The following table contains calculated values: the shear modulus, maximum zone-centre phonon frequency without LO shift and elastic constant C13 of 11 crystals of space group P-3m1 that contain fluorine, obtained with SevenNet-l3i5 in SevenNet. Unlike the other columns, the mean atomic mass is not calculated but taken from the formula.

| crystal | shear modulus (GPa) | max. phonon at Γ, no LO shift (cm⁻¹) | C13 (GPa) | mean atomic mass (u) |
|---|---|---|---|---|
| Dy2CF2 | 49.6 | 463 | 75 | 75.0 |
| Cs4PtIrF12 | 5.4 | 540 | 9 | 63.7 |
| Cd2HgF6 | 22.6 | 345 | 82 | 59.9 |
| Cs4PtRhF12 | 6.6 | 550 | 11 | 58.8 |
| Cs4PtRuF12 | 6.3 | 536 | 10 | 58.7 |
| Cs4NbPtF12 | 4.1 | 622 | 7 | 58.2 |
| Lu2YF9 | 44.6 | 598 | 26 | 50.8 |
| SrCd2F6 | 26.5 | 343 | 71 | 47.4 |
| ZnCd2F6 | 18.9 | 367 | 86 | 44.9 |
| BaCa2F6 | 26.7 | 366 | 51 | 36.8 |
| SrCa2F6 | 33.4 | 354 | 57 | 31.3 |

The elastic constant C13 is highest for ZnCd2F6, at 86 GPa, and lowest for Cs4NbPtF12, at 7 GPa. In general, a higher elastic constant C13 goes together with a lower maximum zone-centre phonon frequency without LO shift.

ZnCd2F6 and SrCd2F6 form an exception: with elastic constant C13 values of 86 GPa and 71 GPa, the maximum zone-centre phonon frequency without LO shift of ZnCd2F6 (367 cm⁻¹) is higher than that of SrCd2F6 (343 cm⁻¹). Separating the 4 crystals that contain caesium from the others gives mean elastic constants C13 of 9 GPa and 64 GPa, respectively.